For 16 films with (110) faces, ionisation energy, electron affinity and minimum direct gap as calculated with PBE using CP2K. Crystal structures relaxed with r2SCAN before these calculations.

```json
[
  {"crystal": "SiO2(110)", "crystal structure": "I-42d", "film": "5.3 Å", "ionisation energy (eV)": 7.6, "electron affinity (eV)": 3.1, "minimum direct gap (eV)": 4.5},
  {"crystal": "LuPO4(110)", "crystal structure": "I4_1/amd", "film": "4.8 Å", "ionisation energy (eV)": 7.5, "electron affinity (eV)": 3.2, "minimum direct gap (eV)": 4.3},
  {"crystal": "ZrHfO4(110)", "crystal structure": "I4_1/a", "film": "7.1 Å", "ionisation energy (eV)": 5.9, "electron affinity (eV)": 2.3, "minimum direct gap (eV)": 3.7},
  {"crystal": "RbBr(110)", "crystal structure": "rock salt", "film": "14.9 Å", "ionisation energy (eV)": 5.4, "electron affinity (eV)": 1.7, "minimum direct gap (eV)": 3.7},
  {"crystal": "SiGeO4(110)", "crystal structure": "I4_1md", "film": "4.3 Å", "ionisation energy (eV)": 8.9, "electron affinity (eV)": 5.7, "minimum direct gap (eV)": 3.2},
  {"crystal": "Ba2YTaO6(110)", "crystal structure": "Fm-3m", "film": "6.0 Å", "ionisation energy (eV)": 5.0, "electron affinity (eV)": 2.9, "minimum direct gap (eV)": 2.1},
  {"crystal": "LaSO(110)", "crystal structure": "Cmce", "film": "10.7 Å", "ionisation energy (eV)": 3.5, "electron affinity (eV)": 1.7, "minimum direct gap (eV)": 2.0},
  {"crystal": "LiMgAs(110)", "crystal structure": "half-Heusler", "film": "4.4 Å", "ionisation energy (eV)": 4.7, "electron affinity (eV)": 3.0, "minimum direct gap (eV)": 1.8},
  {"crystal": "InAgS2(110)", "crystal structure": "I-42d", "film": "6.3 Å", "ionisation energy (eV)": 5.8, "electron affinity (eV)": 4.3, "minimum direct gap (eV)": 1.6},
  {"crystal": "AlAs(110)", "crystal structure": "–", "film": "14 Å, As at the surface", "ionisation energy (eV)": 5.3, "electron affinity (eV)": 4.4, "minimum direct gap (eV)": 1.4},
  {"crystal": "GaCuS2(110)", "crystal structure": "I-42d", "film": "5.6 Å", "ionisation energy (eV)": 5.5, "electron affinity (eV)": 4.4, "minimum direct gap (eV)": 1.4},
  {"crystal": "Ge(110)", "crystal structure": "diamond", "film": "10.2 Å, H-capped", "ionisation energy (eV)": 4.4, "electron affinity (eV)": 3.6, "minimum direct gap (eV)": 1.1},
  {"crystal": "InAgSe2(110)", "crystal structure": "I-42d", "film": "10.7 Å", "ionisation energy (eV)": 5.6, "electron affinity (eV)": 4.6, "minimum direct gap (eV)": 1.0},
  {"crystal": "Si3Ge(110)", "crystal structure": "Cmcm", "film": "19.0 Å, H-capped", "ionisation energy (eV)": 4.6, "electron affinity (eV)": 3.7, "minimum direct gap (eV)": 1.0},
  {"crystal": "Li2VO2F(110)", "crystal structure": "C2/m", "film": "7.9 Å", "ionisation energy (eV)": 3.2, "electron affinity (eV)": 2.7, "minimum direct gap (eV)": 0.5},
  {"crystal": "ZrCoBi(110)", "crystal structure": "half-Heusler", "film": "4.4 Å", "ionisation energy (eV)": 3.9, "electron affinity (eV)": 3.7, "minimum direct gap (eV)": 0.5}
]
```

Where minimum direct gap is larger, ionisation energy is mostly higher as well. For LaSO(110) the minimum direct gap is larger than for InAgSe2(110) (2.0 eV, 1.0 eV), but the ionisation energy is lower (3.5 eV, 5.6 eV). Averaged over the 7 crystals that contain oxygen, minimum direct gap is 2.9 eV. The remaining crystals average 1.5 eV.